We look at 8 crystals of space group P4/nmm in this table. The density, minimum optical phonon frequency and maximum zone-centre phonon frequency without LO shift were calculated with SevenNet-0, using SevenNet 0.13.0.

```
crystal    density (g/cm³)  min. optical phonon at Γ (cm⁻¹)  max. phonon at Γ, no LO shift (cm⁻¹)
CuPbOF                 8.8                             -105                                 273.9
YAuAs2                 8.7                              -79                                 146.7
ZrPdP2                 6.6                              -53                                 278.6
CaTiBePb2              7.3                               31                                 432.8
BaCdSbF                6.1                               38                                 219.5
BaZnNF                 5.8                               41                                 412.0
ThSbTe                 8.8                               41                                 122.3
NbAlC                  5.7                              110                                 509.1
```

Compare CuPbOF with ZrPdP2. The maximum zone-centre phonon frequency without LO shift is almost equal (273.9 cm⁻¹ and 278.6 cm⁻¹). The density is not: 8.8 g/cm³ for CuPbOF, 6.6 g/cm³ for ZrPdP2. Crystals with a higher maximum zone-centre phonon frequency without LO shift tend to have a lower density. The tendency does not always hold. For CaTiBePb2 the maximum zone-centre phonon frequency without LO shift is 432.8 cm⁻¹, for BaCdSbF it is 219.5 cm⁻¹. The density of CaTiBePb2 is 7.3 g/cm³, which is higher than the 6.1 g/cm³ of BaCdSbF. Look at the table of phonon frequencies. A negative value there stands for an imaginary frequency. An imaginary frequency means the structure is not stable in this form.